I have now computed density and maximum zone-centre phonon frequency without LO shift for 18 crystals that contain tin with rigid-ion Morse, running LAMMPS, and the results are collected in the following table. Mean atomic masses follow from the formulas alone. They are not output of the calculations.

```
crystal              density (g/cm³)  mean atomic mass (u)  max. phonon at Γ, no LO shift (cm⁻¹)
Si3SnO8 (P3m1)                   2.3                  27.6                                1133.7
SnSiO4 (Fmmm)                    2.5                  35.1                                1006.3
Si2SnO6 (C2)                     3.4                  30.1                                1009.1
MgSi2SnO7 (C2)                   4.1                  28.3                                1002.4
Al4SnO8 (C2/m)                   4.4                  27.3                                 908.7
Ca2SnO4 (Pbam)                   4.7                  37.6                                 724.0
Ca2ZrSnO6 (Fm-3m)                4.8                  38.6                                 990.3
Zn4SiSnO8 (I-4)                  5.1                  38.3                                 846.1
Si2GeSnO8 (Pm)                   5.5                  31.3                                 968.6
Sr3Ti2SnO9 (P-3m1)               5.5                  41.4                                 835.5
Si2GeSnO8 (C2/m)                 5.5                  31.3                                 968.4
Zr2SiSnO8 (Cmm2)                 5.5                  38.1                                 970.4
Sr2ZrSnO6 (P4/m)                 5.8                  48.1                                 885.4
Ti2Sn3O10 (Cmmm)                 6.0                  40.8                                 872.9
Ba3Ti2SnO9 (P4/mmm)              6.4                  51.4                                 704.9
Ba3Ti2SnO9 (P-3m1)               6.5                  51.4                                 757.5
Ba2SnO4 (I4/mmm)                 6.6                  65.3                                 680.8
ZnSnO3 (R32)                     6.9                  46.4                                 770.9
```

Of the crystals in the table, Si3SnO8 has the highest maximum zone-centre phonon frequency without LO shift (1133.7 cm⁻¹) and Ba2SnO4 the lowest maximum zone-centre phonon frequency without LO shift (680.8 cm⁻¹). I see a general tendency for a higher density to go with a lower maximum zone-centre phonon frequency without LO shift. The trend does not hold for Sr2ZrSnO6 and Ca2SnO4. Although the density of Sr2ZrSnO6 is higher (5.8 g/cm³ compared with 4.7 g/cm³), its maximum zone-centre phonon frequency without LO shift of 885.4 cm⁻¹ is higher than the 724.0 cm⁻¹ of Ca2SnO4. Averaged over the 3 crystals that contain barium, the maximum zone-centre phonon frequency without LO shift is 714.4 cm⁻¹. For the rest it is 926.2 cm⁻¹.